**The minimum direct gap, refractive index and birefringence of crystals that contain carbon**

Below are 16 crystals that contain carbon with their minimum direct gap, refractive index and birefringence, each calculated with PBEsol using VASP 6.6.1.

| crystal | structure | minimum direct gap (eV) | long-wavelength refractive index | birefringence, extraordinary less ordinary index |
|---|---|---|---|---|
| CuCNO | R3m | 2.0 | 2.1 | 0.585 |
| CaCN2 | R-3m | 4.3 | 1.9 | 0.511 |
| Li2CN2 | I4/mmm | 3.6 | 1.7 | 0.452 |
| Hf2CN4 | P-3m1 | 2.6 | 2.6 | 0.385 |
| KCNO | R3m | 4.7 | 1.4 | 0.232 |
| NaAsCO | R3m | 3.0 | 1.6 | 0.152 |
| SiGe5C6 | P31m | 0.6 | 2.8 | 0.058 |
| SiSn3C4 | P-43m | 1.7 | 3.0 | 0.000 |
| Be2C | antifluorite | 4.1 | 2.6 | 0.000 |
| SiGe3C4 | P-43m | 1.7 | 2.8 | 0.000 |
| BaCO3 | R-3c | 4.3 | 1.7 | -0.161 |
| K2SrC2O6 | R-3m | 3.9 | 1.6 | -0.163 |
| MgC2 | rutile | 2.7 | 2.1 | -0.173 |
| KAlC2O6 | R-3 | 5.0 | 1.6 | -0.194 |
| CaCdC2O6 | R-3 | 4.3 | 1.8 | -0.230 |
| MgCdC2O6 | R-3 | 4.5 | 1.8 | -0.232 |

The minimum direct gap spans from 0.6 eV for SiGe5C6 to 5.0 eV for KAlC2O6. On the whole, a larger minimum direct gap goes with a lower refractive index, but not in every case.

Compare CaCN2 and NaAsCO. The minimum direct gap is larger for CaCN2 (4.3 eV against 3.0 eV), but the refractive index of CaCN2 is higher (1.9 against 1.6), contrary to the trend. Crystals that contain silicon, 3 in this table, average 1.3 eV in minimum direct gap, while the others average 3.8 eV.